The table below lists density and band gap for 8 crystals of space group P-4m2, all calculated with PBEsol in Quantum ESPRESSO 7.5.

<table>
<tr><th>crystal</th><th>density (g/cm³)</th><th>band gap (eV)</th></tr>
<tr><td>Al4As3P</td><td>3.399</td><td>1.2</td></tr>
<tr><td>Ga4AsP3</td><td>4.485</td><td>1.3</td></tr>
<tr><td>MgZnTe2</td><td>4.687</td><td>1.5</td></tr>
<tr><td>AlAgTe2</td><td>5.390</td><td>0.5</td></tr>
<tr><td>Cd4Se3S</td><td>5.455</td><td>0.5</td></tr>
<tr><td>HfVS4</td><td>5.521</td><td>0.0</td></tr>
<tr><td>ZrHfNi2Sn2</td><td>9.318</td><td>0.5</td></tr>
<tr><td>TiAl2W5</td><td>13.925</td><td>0.0</td></tr>
</table>

- TiAl2W5 shows the highest density in the table (13.925 g/cm³), while Al4As3P shows the lowest (3.399 g/cm³).
- A larger band gap goes, on the whole, with a lower density.
- Against the trend, MgZnTe2 combines a larger band gap than Al4As3P (1.5 eV versus 1.2 eV) with a higher density (4.687 g/cm³ versus 3.399 g/cm³).